**Distance to the site's neighbours, maximum gap near the Fermi level and change in volume per atom for a set of silver-doped crystals**

This table holds calculated values of the distance to the site's neighbours, maximum gap near the Fermi level and change in volume per atom for 7 silver-doped crystals, obtained with LDA in CP2K 2026.2.

```
crystal    crystal structure                      defect  mean distance to neighbours (Å)  max. gap near the Fermi level (eV)  change in volume (%)
GeSb2Te4                 R3m  Ag-doped, cell of 28 atoms                             2.82                               0.257                 -1.45
Al2CdSe4            I4_1/amd  Ag-doped, cell of 28 atoms                             2.54                               1.285                 -0.84
ZnTe                wurtzite  Ag-doped, cell of 36 atoms                             2.69                               1.277                  0.35
CdZnS2                 P-4m2  Ag-doped, cell of 32 atoms                             2.45                               1.107                 -0.89
CdSnP2                 I-42d  Ag-doped, cell of 32 atoms                             2.44                               0.431                 -0.85
Mg2Ti3O8              P6_3mc  Ag-doped, cell of 26 atoms                             2.10                               1.510                  3.02
Mg2InCuS4              I-42m  Ag-doped, cell of 32 atoms                             2.47                               1.028                  1.72
```

Ag-doped Mg2Ti3O8 has the largest maximum gap near the Fermi level in the table, 1.510 eV, and Ag-doped GeSb2Te4 has the smallest, 0.257 eV. On the whole, the maximum gap near the Fermi level rises with the change in volume per atom, with some exceptions. The tendency does not hold for Ag-doped Mg2InCuS4 and Ag-doped Al2CdSe4. With 1.72 % against -0.84 %, Ag-doped Mg2InCuS4 has the larger change in volume per atom, yet its maximum gap near the Fermi level is smaller: 1.028 eV against 1.285 eV. Although Ag-doped Al2CdSe4 and Ag-doped CdSnP2 share almost the same change in volume per atom (-0.84 % and -0.85 %), their maximum gap near the Fermi level is clearly different, 1.285 eV and 0.431 eV.